Table: mean nearest-neighbour distance and surface energy for films with (110) faces that contain germanium

In this table you will find 20 films with (110) faces that contain germanium. I computed their mean nearest-neighbour distance and surface energy with PET-MAD-S 1.6, running UPET.

| crystal | crystal structure | film | mean nearest-neighbour distance (Å) | surface energy (J/m²) |
|---|---|---|---|---|
| WMoSi3Ge(110) | P4mm | 4.6 Å | 2.516 | 2.1 |
| Ge2N2O(110) | Imm2 | 11.8 Å | 1.766 | 1.8 |
| ZrTiSi2Ge2(110) | F222 | 6.5 Å | 2.503 | 1.5 |
| TiNbGe4(110) | F222 | 6.6 Å | 2.546 | 1.5 |
| LiGe2N3(110) | Cmc2_1 | 9.6 Å | 1.834 | 1.5 |
| Ti2SiGe(110) | P2/m | 6.8 Å | 2.555 | 1.4 |
| TiVSi2Ge2(110) | F222 | 4.1 Å | 2.445 | 1.3 |
| YPdGe(110) | half-Heusler | 11.4 Å | 2.663 | 1.2 |
| Pt2SiGe(110) | Pmc2_1 | 9.3 Å | 2.451 | 1.1 |
| Li2CuGe(110) | F-43m | 8.5 Å | 2.454 | 1.0 |
| Si2GeC(110) | Pmc2_1 | 12.0 Å | 1.991 | 0.9 |
| LiPd2Ge(110) | Heusler | 4.2 Å | 2.575 | 0.9 |
| Li2ZnGe(110) | F-43m | 8.6 Å | 2.545 | 0.7 |
| SiGeO4(110) | C222_1 | 5.1 Å | 1.651 | 0.7 |
| CdGeAs2(110) | I-42d | 6.4 Å | 2.454 | 0.6 |
| HfGeTe4(110) | Cmc2_1 | 7.7 Å | 2.709 | 0.6 |
| Sc5GeTe4(110) | I4/m | 12.9 Å | 2.763 | 0.6 |
| Ga2GeTe(110) | I-42d | 4.2 Å | 2.478 | 0.5 |
| Li2CdGe(110) | Heusler | 4.5 Å | 2.745 | 0.5 |
| NaTlGeF6(110) | F-43m | 8.8 Å | 1.946 | 0.3 |

The surface energy ranges from 0.3 J/m² for NaTlGeF6(110) up to 2.1 J/m² for WMoSi3Ge(110). In this set, the mean nearest-neighbour distance and the surface energy appear to vary independently of each other. I would single out ZrTiSi2Ge2(110) and Li2ZnGe(110): close in mean nearest-neighbour distance (2.503 Å, 2.545 Å), clearly apart in surface energy (1.5 J/m², 0.7 J/m²).